Table of ionisation energy, band gap and electron affinity for films that contain sulfur

For 13 films that contain sulfur we computed the ionisation energy, band gap and electron affinity with PBE in Quantum ESPRESSO 7.5, and the results are collected in the table. Before these calculations, the structures had already been relaxed with PBEsol.

\begin{tabular}{lrrrrr}
\hline
crystal & crystal structure & film & ionisation energy (eV) & band gap (eV) & electron affinity (eV) \\
\hline
BaSnS2(010) & – & 12 Å, Ba at the surface & 3.71 & 1.8 & 1.9 \\
CaYAsS(110) & P4/mmm & 11.4 Å & 3.94 & 0.3 & 3.6 \\
Pb5SeS4(11-20) & R-3m & 8.4 Å & 4.58 & 1.3 & 3.3 \\
Pb3TeSeS(100) & I4mm & 8.7 Å & 4.59 & 0.7 & 3.9 \\
Pb3SeS2(10-10) & P-3m1 & 14.6 Å & 4.71 & 0.8 & 3.9 \\
Mg2SeS(11-20) & R-3m & 9.4 Å & 4.86 & 1.1 & 3.7 \\
LiYS2(11-20) & R-3m & 7.7 Å & 5.03 & 2.2 & 2.8 \\
CdHgTeS(11-20) & R3m & 8.7 Å & 5.32 & 0.9 & 4.4 \\
Zr3Si3S4O8(001) & – & 8 Å, S at the surface & 5.96 & 1.3 & 4.7 \\
ZrSnS4(110) & – & 8 Å, S at the surface & 6.17 & 0.9 & 5.2 \\
Ge3S2O4(101) & – & 7 Å, S at the surface & 6.24 & 1.1 & 5.2 \\
Zr2SO3(100) & – & 10 Å, S at the surface & 6.58 & 1.4 & 5.2 \\
Y3Al3S2O7(11-20) & – & 8 Å, S at the surface & 7.40 & 3.2 & 4.2 \\
\hline
\end{tabular}

- The electron affinity and the ionisation energy broadly move together here. Where the electron affinity is larger, the ionisation energy is mostly higher too.
- The tendency does not hold for Pb3TeSeS(100) and LiYS2(11-20). The electron affinity of Pb3TeSeS(100) is larger, 3.9 eV compared with 2.8 eV, but its ionisation energy, 4.59 eV, is lower than that of LiYS2(11-20), 5.03 eV.
- The mean electron affinity is 5.0 eV among the 3 crystals that contain zirconium and 3.7 eV among the rest.